Computed density of states near the Fermi level and maximum atomic spin moment: point defects in crystals that contain germanium

In this example we computed the density of states near the Fermi level and maximum atomic spin moment of 6 point defects in crystals that contain germanium. Every calculation used PBEsol and was run in SIESTA. We did not relax the structures in this step. They had already been relaxed with r2SCAN.

| crystal | crystal structure | defect | DOS within 0.4 eV of the Fermi level (states/eV per atom) | max. spin moment of an atom (μB) |
|---|---|---|---|---|
| WMoSi2Ge2 | Amm2 | Mn-doped, cell of 36 atoms | 0.224 | 0.92 |
| MnGaGe | P4/nmm | Pb-doped, cell of 24 atoms | 0.621 | 2.66 |
| Fe2CoGe | F-43m | Ni-doped, cell of 32 atoms | 0.642 | 2.63 |
| FeCo2Ge | Heusler | 25% Ni | 0.877 | 2.88 |
| Co9Ge4B2 | I-42m | H interstitial, cell of 31 atoms | 0.925 | 0.38 |
| Co4SiGe | Pmc2_1 | Co-on-Si antisite, cell of 24 atoms | 1.050 | 1.77 |

In this set of crystals, the maximum atomic spin moment told us little about the density of states near the Fermi level. We saw no clear pattern between them. Of all the crystals, FeCo2Ge with 25% Ni had the largest maximum atomic spin moment (2.88 μB), while the H interstitial in Co9Ge4B2 had the smallest (0.38 μB).